Values of volume per atom and density in a set of crystals that contain aluminium

For 11 crystals that contain aluminium, the volume per atom and density were calculated with PBEsol using VASP 6.6.1, and the results are collected below.

```
crystal      structure  volume per atom (Å³)  density (g/cm³)
Na2AlH4ClO4     P4/nmm                11.744              2.1
Al5As2P3           R3m                21.415              2.9
Al4PN3           P-43m                12.618              3.0
Mg4AlInB12        Immm                 9.546              3.6
Li3AlGa2SO5         P1                 9.799              4.2
YAl4Ga3N8           Pm                11.625              4.6
AlInSe3             Cm                24.026              5.2
MgAlGa3CdO8        R3m                10.770              5.5
Al2Ni2Cu3Ag       Pmm2                12.338              7.9
HfTa8AlC6        P-6m2                12.983             13.8
Ta3AlCo6Ir2         Cm                12.945             14.0
```

The largest volume per atom in the table belongs to AlInSe3 (24.026 Å³), the smallest volume per atom to Mg4AlInB12 (9.546 Å³). The table shows no clear relation between density and volume per atom. Density follows from two quantities: the mean atomic mass and the volume per atom. Their ratio, in u per Å³, becomes g/cm³ when multiplied by 1.6605.